The table below lists longitudinal speeds of sound for 16 crystals of space group Cm, calculated with MACE-MPA-0 in MACE 0.3.16. Mean atomic masses follow from the formulas alone and are not part of the computed results.

| crystal | longitudinal speed of sound (km/s) | mean atomic mass (u) |
|---|---|---|
| MgZn2CdTe4 | 3.49 | 97 |
| Ni3Au2Sb2 | 3.54 | 116 |
| Si5GePb2 | 3.71 | 78 |
| In3AsP2 | 4.47 | 80 |
| AlGa2As3 | 5.02 | 65 |
| Al3Ga4As7 | 5.16 | 63 |
| Al4Sb2AsP | 5.26 | 57 |
| Lu2ScNbO7 | 5.26 | 55 |
| FePd3B4 | 5.52 | 52 |
| Al3Ga3As2P4 | 6.21 | 47 |
| Sc2GeSnO7 | 6.37 | 36 |
| Y2SiGeO7 | 6.78 | 36 |
| Zr3Ti3WN7 | 7.00 | 50 |
| ZrHfTi2Si8 | 7.28 | 49 |
| Ta3V3B8 | 8.08 | 56 |
| ScAl3Ga2B2N8 | 8.94 | 25 |

The longitudinal speed of sound ranges from 3.49 km/s for MgZn2CdTe4 to 8.94 km/s for ScAl3Ga2B2N8. In general, the mean atomic mass is lower where the longitudinal speed of sound is higher. Compared with Al3Ga3As2P4, Ta3V3B8 has a higher longitudinal speed of sound, 8.08 km/s against 6.21 km/s. Its mean atomic mass, however, is higher: 56 u against 47 u. A further exception concerns ZrHfTi2Si8 and Sc2GeSnO7. ZrHfTi2Si8 has the higher longitudinal speed of sound of the two (7.28 km/s against 6.37 km/s), yet its mean atomic mass is higher than that of Sc2GeSnO7 (49 u against 36 u). Of the crystals listed, 3 contain boron. Their mean longitudinal speed of sound is 7.51 km/s, while that of the others is 5.35 km/s.